Calculated maximum shift of a host atom, outward shift of the neighbours and defect formation energy for 10 point defects in crystals that contain indium. Method SevenNet-0, program SevenNet 0.13.0.

| crystal | crystal structure | defect | max. shift of a host atom (Å) | mean outward shift of neighbours (Å) | defect formation energy (eV) |
|---|---|---|---|---|---|
| In4SbAs2P | R3m | P vacancy, cell of 31 atoms | 1.5 | -0.41 | 1.205 |
| AlIn5N6 | R3 | In vacancy (site 1 of 3), cell of 23 atoms | 0.7 | 0.34 | 5.611 |
| AlGaIn2O6 | R3 | In vacancy (site 2 of 2), cell of 39 atoms | 0.4 | 0.16 | 6.886 |
| GaInN2 | P3m1 | In vacancy (site 1 of 2), +2.4% biaxial strain in the (0001) plane, cell of 31 atoms | 0.4 | 0.10 | 5.496 |
| InSb | wurtzite | In vacancy, cell of 35 atoms | 0.3 | -0.33 | 1.220 |
| Al2GaInO6 | R3 | In-on-Al antisite (site 1 of 2), cell of 40 atoms | 0.2 | 0.17 | 4.273 |
| In2AsP | R3m | In-on-P antisite, cell of 28 atoms | 0.2 | 0.17 | 1.412 |
| Sc4In3N7 | R3m | N vacancy (site 7 of 7), cell of 41 atoms | 0.1 | 0.01 | 2.459 |
| Al3GaIn2N6 | P3m1 | In vacancy (site 2 of 2), cell of 35 atoms | 0.1 | 0.00 | 5.282 |
| ScInN2 | R-3m | Sc-on-In antisite, cell of 28 atoms | 0.1 | -0.04 | -4.607 |

Where the outward shift of the neighbours is larger, the defect formation energy is mostly higher too. The In-on-P antisite in In2AsP vs the In vacancy in Al3GaIn2N6: the outward shift of the neighbours of the In-on-P antisite in In2AsP is larger (0.17 Å vs 0.00 Å), its defect formation energy lower (1.412 eV vs 5.282 eV). Contrary to the trend. Mean outward shift of the neighbours: 0.17 Å for the 4 crystals that contain aluminium, -0.08 Å for the others. The largest outward shift of the neighbours belongs to the In vacancy in AlIn5N6 (0.34 Å) and the smallest to the P vacancy in In4SbAs2P (-0.41 Å).